### Overview of crystals that contain copper with calculated volume per atom, minimum optical phonon frequency, maximum zone-centre phonon frequency without LO shift and minimum direct gap

The table lists the volume per atom, minimum optical phonon frequency, maximum zone-centre phonon frequency without LO shift and minimum direct gap of 9 crystals that contain copper, calculated with r2SCAN in the unnamed code.

| crystal | structure | volume per atom (Å³) | min. optical phonon at Γ (cm⁻¹) | max. phonon at Γ, no LO shift (cm⁻¹) | minimum direct gap (eV) |
|---|---|---|---|---|---|
| CuI | wurtzite | 27.32 | 37 | 145.04 | 1.72 |
| RbCuSe | half-Heusler | 29.12 | -69 | 163.18 | 0.16 |
| TaCuAg2Te4 | P-42m | 30.89 | 39 | 209.03 | 1.81 |
| In2CuAgS4 | I-4 | 22.84 | 48 | 319.34 | 0.44 |
| MgCu2SnS4 | I-42m | 20.61 | 76 | 367.26 | 0.62 |
| AlGaCu2SeS3 | P1 | 19.23 | 75 | 432.14 | 1.51 |
| LiTaCu2S4 | P-42m | 22.82 | 86 | 434.25 | 2.43 |
| Cu2B2SeS3 | C2 | 14.72 | 90 | 642.86 | 1.80 |
| Y2InCu3O6 | C2/m | 14.81 | 37 | 673.20 | 2.18 |

Of all entries, TaCuAg2Te4 reaches the largest volume per atom (30.89 Å³), while Cu2B2SeS3 shows the smallest (14.72 Å³). In general, the volume per atom falls as the maximum zone-centre phonon frequency without LO shift rises, although not in every case. The tendency does not hold between TaCuAg2Te4 and CuI: the maximum zone-centre phonon frequency without LO shift is 209.03 cm⁻¹ for TaCuAg2Te4 and 145.04 cm⁻¹ for CuI, but the volume per atom is 30.89 Å³ for TaCuAg2Te4 and 27.32 Å³ for CuI, so TaCuAg2Te4 has the larger volume per atom. The phonon frequencies below follow the usual convention, in which a negative sign marks an imaginary frequency. An imaginary frequency indicates that the structure is not stable as it stands.